# Table of longitudinal speed of sound, bulk modulus and elastic constant C44 for crystals that contain scandium

For each of 12 crystals that contain scandium, the longitudinal speed of sound, bulk modulus and elastic constant C44 were calculated with PET-OMat-S using UPET 0.3.1 and are given in the table below.

| crystal | structure | longitudinal speed of sound (km/s) | bulk modulus (GPa) | C44 (GPa) |
|---|---|---|---|---|
| Sc2TaNbN4 | P-6m2 | 8.0 | 254.48 | 189.10 |
| ScIr3 | Cu3Au type | 4.6 | 218.95 | 142.84 |
| Y2Sc3N5 | R-3m | 8.4 | 173.30 | 128.39 |
| Sc5AlN6 | P31m | 8.5 | 158.40 | 124.69 |
| ScAl2GaN4 | I-4 | 8.3 | 166.47 | 110.69 |
| Sc3AlInN5 | R3m | 8.2 | 194.96 | 98.16 |
| Sc3GaC | Pm-3m | 7.2 | 98.34 | 78.09 |
| ScAl2In3N6 | P31m | 6.7 | 142.44 | 64.81 |
| ScVHg | I4mm | 4.0 | 90.89 | 60.09 |
| ScGa2N3 | P3m1 | 7.0 | 148.85 | 45.70 |
| Sc2Ga8Cu | P4/mmm | 4.3 | 71.74 | 34.09 |
| YScGaAu | F-43m | 3.6 | 79.03 | 12.38 |

The elastic constant C44 and the bulk modulus tend to rise together. Where the elastic constant C44 is higher, the bulk modulus is mostly higher. One exception is Sc5AlN6 against Sc3AlInN5: Sc5AlN6 has the higher elastic constant C44 (124.69 GPa against 98.16 GPa), yet its bulk modulus is lower (158.40 GPa against 194.96 GPa). The comparison of Sc3GaC with ScGa2N3 gives another exception. The values of elastic constant C44 are 78.09 GPa for Sc3GaC and 45.70 GPa for ScGa2N3, and those of bulk modulus are 98.34 GPa and 148.85 GPa. The elastic constant C44 of Sc3GaC is thus higher, while its bulk modulus is lower. The bulk modulus is highest for Sc2TaNbN4, at 254.48 GPa, and lowest for Sc2Ga8Cu, at 71.74 GPa.